Here we present elastic constant C13, Poisson's ratio and density for 15 crystals that contain aluminium, all calculated with PBEsol in VASP.

```
crystal	structure	C13 (GPa)	Poisson's ratio	density (g/cm³)
TaAlIr2	P4/mmm	193.97	0.28	16.95
TiAlRhRu	P4mm	133.92	0.29	8.44
Al3Ni2Ru	P4/mmm	125.12	0.27	6.74
Hf3AlB8	P6/mmm	116.74	0.17	9.52
Al5CuRuW	P4/mmm	98.14	0.25	7.15
AlCuO2	P6_3/mmc	94.33	0.30	5.13
ZrAl	P4/mmm	83.81	0.27	5.22
Ti2Al5W	P4/mmm	82.61	0.27	5.60
TaAl5CuW	P4/mmm	75.63	0.24	7.86
Al3Cd	P-6m2	59.94	0.35	4.56
Al5Sb2P3	I-4m2	53.79	0.28	3.31
AlB2As3	P3m1	48.14	0.22	4.61
InAlSb2	P-4m2	37.00	0.28	5.03
Al4Ga2As5P	P3m1	35.21	0.27	4.03
AlInSbP	R3m	32.59	0.28	4.49
```

Crystals with a higher density tend to have a higher elastic constant C13 as well. TaAl5CuW and AlCuO2 go against this trend: TaAl5CuW has the higher density of the two (7.86 g/cm³ against 5.13 g/cm³), yet its elastic constant C13 is lower (75.63 GPa against 94.33 GPa). InAlSb2 and Al3Cd do not follow the tendency either, since InAlSb2 has the higher density (5.03 g/cm³ vs. 4.56 g/cm³) while its elastic constant C13 is lower than that of Al3Cd (37.00 GPa vs. 59.94 GPa). For the 3 crystals that contain phosphorus, the density averages 3.94 g/cm³. The other crystals average 7.23 g/cm³. At the two ends of the density range sit TaAlIr2, with 16.95 g/cm³, and Al5Sb2P3, with 3.31 g/cm³.